### Crystals of four elements and their density of states near the Fermi level and mean nearest-neighbour distance

Here we have 11 crystals of four elements, and for each one the table lists the density of states near the Fermi level and mean nearest-neighbour distance, which we calculated with AM05 in SIESTA.

```
crystal     structure  DOS within 0.2 eV of the Fermi level (states/eV per atom)  mean nearest-neighbour distance (Å)
TiNb2CoCu6       P4mm                                                       0.79                                 2.48
FeRuBi2O6          R3                                                       0.66                                 2.08
Sc2RuBiO6          R3                                                       0.46                                 2.06
Ti3VWC5           R3m                                                       0.31                                 2.13
Cu2HgPbTe4      I-42m                                                       0.30                                 2.66
NbSnPb2O6      P4/mmm                                                       0.30                                 2.19
CdSnSbCl         Amm2                                                       0.29                                 2.94
NbWCN            P3m1                                                       0.25                                 2.20
SrCaCu2O4      P4/mmm                                                       0.19                                 2.09
SrCaSn2Se6       Imm2                                                       0.17                                 2.79
LaTi2SbO6          Cm                                                       0.15                                 2.02
```

The mean nearest-neighbour distance spans from 2.02 Å for LaTi2SbO6 up to 2.94 Å for CdSnSbCl. Density of states near the Fermi level and mean nearest-neighbour distance don't seem to be connected in any clear way for these crystals.